**Crystals of four elements: formation energy and band gap on the k-point mesh**

For 14 crystals of four elements we ran PBE+U calculations in VASP. The table shows the resulting formation energy and band gap on the k-point mesh. Zero stands for any gap under 0.1 eV. The mean atomic mass column is not computed by the method. It is fixed by the formula of each crystal.

| crystal | structure | formation energy (eV/atom) | gap on the k-point mesh (eV) | mean atomic mass (u) |
|---|---|---|---|---|
| Sr2Mg2MnF10 | C2/m | −3.77 | 4.5 | 31.25 |
| YTlNi2F8 | I422 | −2.86 | 3.6 | 46.89 |
| Co2TeS2O8 | C2/c | −1.49 | 3.1 | 33.66 |
| Na2VZnF7 | Imma | −3.01 | 2.5 | 26.84 |
| Mg2Nb2Fe2O9 | P-3c1 | −2.68 | 2.4 | 32.67 |
| SrLuFe4O7 | Cc | −2.27 | 1.7 | 46.00 |
| La2CrCoO6 | R-3 | −2.89 | 1.7 | 48.47 |
| Fe2Ag2B2O7 | Cc | −1.75 | 1.5 | 35.46 |
| BaEuHg2S4 | Pmc2_1 | −1.38 | 0.9 | 102.34 |
| Mg5ZrCr4O15 | Pmm2 | −2.40 | 0.7 | 26.43 |
| Zn7Fe2CoO10 | P1 | −1.65 | 0.2 | 39.41 |
| Mn2Cr2CuO8 | Cmce | −1.73 | 0.0 | 31.19 |
| GdCo4Ge2Sn4 | Fmm2 | −0.28 | 0.0 | 92.10 |
| EuErPd8B2 | P6/mmm | −0.55 | 0.0 | 99.35 |

The formation energy of YTlNi2F8 (−2.86 eV/atom) is very close to that of La2CrCoO6 (−2.89 eV/atom). Their band gap on the k-point mesh, 3.6 eV and 1.7 eV, is clearly different. On the whole, a higher formation energy goes with a smaller band gap on the k-point mesh in this table. Expect some exceptions. An example that breaks the pattern: Co2TeS2O8 (formation energy −1.49 eV/atom, band gap on the k-point mesh 3.1 eV) and Mg5ZrCr4O15 (formation energy −2.40 eV/atom, band gap on the k-point mesh 0.7 eV). Although the formation energy of Co2TeS2O8 is higher, its band gap on the k-point mesh is larger.